Crystals that contain tin: band gaps

This table holds band gaps for 11 crystals that contain tin. The values come from PBE+D3(BJ) calculations in VASP. The structures were relaxed beforehand with PBEsol. Unlike the other columns, the mean atomic mass follows directly from the formula. Calculations of this kind do not show whether all of these crystals can be made, and some exist only on paper.

```
crystal     structure  band gap (eV)  mean atomic mass (u)
Ba2Sn            Pnma          0.000                131.12
Cu3Sn            Pmmn          0.000                 77.34
SiGe2Sn           R3m          0.000                 73.01
Sn2SeS3          Imm2          0.664                 68.76
SiGe8SnC2          Cm          0.000                 62.65
ZnCdSn2O4        Pmm2          1.231                 59.90
Sn3PbO8          Cmmm          0.215                 57.61
Na2SnO2    P2_12_12_1          2.367                 39.34
MgSnO3             Cm          1.836                 38.20
Mg2SiSnN4         I-4          2.157                 31.43
Si3SnC4          P3m1          1.079                 31.38
```

The band gap of Mg2SiSnN4 is 2.157 eV, that of Si3SnC4 1.079 eV, although their mean atomic mass is nearly the same (31.43 u against 31.38 u). Mean atomic mass and band gap mostly move in opposite directions here.

Na2SnO2 runs against this: its mean atomic mass is higher than that of Si3SnC4 (39.34 u against 31.38 u), but its band gap is larger (2.367 eV against 1.079 eV). The band gap averages 1.412 eV over the 4 crystals that contain oxygen and 0.557 eV over all others.